Computed band gap, effective electron mass, effective hole mass and mean nearest-neighbour distance for a set of crystals that contain magnesium

This step of the workflow collects the band gap, effective electron mass, effective hole mass and mean nearest-neighbour distance of 13 crystals that contain magnesium, each calculated with PBEsol using VASP 6.6.1.

| crystal | structure | band gap (eV) | electron mass (mₑ) | hole mass (mₑ) | mean nearest-neighbour distance (Å) |
|---|---|---|---|---|---|
| Mg5ZnAl4N8 | P1 | 2.394 | 0.3 | 1.805 | 1.951 |
| Mg5Cd3S8 | P-4 | 2.363 | 0.2 | 0.553 | 2.458 |
| Mg3ZnSe4 | Cm | 2.006 | 0.2 | 0.434 | 2.505 |
| Mg7CdTe2Se2S4 | Pm | 1.557 | 0.2 | 0.507 | 2.510 |
| MgCd3S4 | R3m | 1.344 | 0.2 | 0.372 | 2.494 |
| Mg3Zn3Cd4Hg2S12 | P31m | 1.245 | 0.1 | 0.391 | 2.423 |
| Mg3ZnCd4Te8 | I-4m2 | 1.184 | 0.1 | 0.237 | 2.744 |
| MgZnCdTeSe2 | Cmc2_1 | 1.068 | 0.1 | 0.282 | 2.547 |
| MgIn4HgS8 | F-43m | 0.863 | 0.1 | 1.143 | 2.536 |
| Mg2Cd3HgTe6 | C2 | 0.856 | 0.1 | 0.202 | 2.799 |
| MgSi2SnN4 | Cm | 0.822 | 0.5 | 0.937 | 1.834 |
| RbMgBi | P4/nmm | 0.366 | 0.1 | 0.397 | 3.240 |
| Mg2Cd2TeS3 | P3m1 | 0.333 | 0.1 | 0.283 | 2.524 |

In this table, a larger effective electron mass mostly goes along with a smaller mean nearest-neighbour distance. One exception is Mg7CdTe2Se2S4 compared with Mg3Zn3Cd4Hg2S12: its effective electron mass is larger, 0.2 mₑ against 0.1 mₑ, but its mean nearest-neighbour distance of 2.510 Å is larger than the 2.423 Å of Mg3Zn3Cd4Hg2S12. Of the crystals in the table, RbMgBi has the largest mean nearest-neighbour distance, at 3.240 Å, and MgSi2SnN4 has the smallest, at 1.834 Å.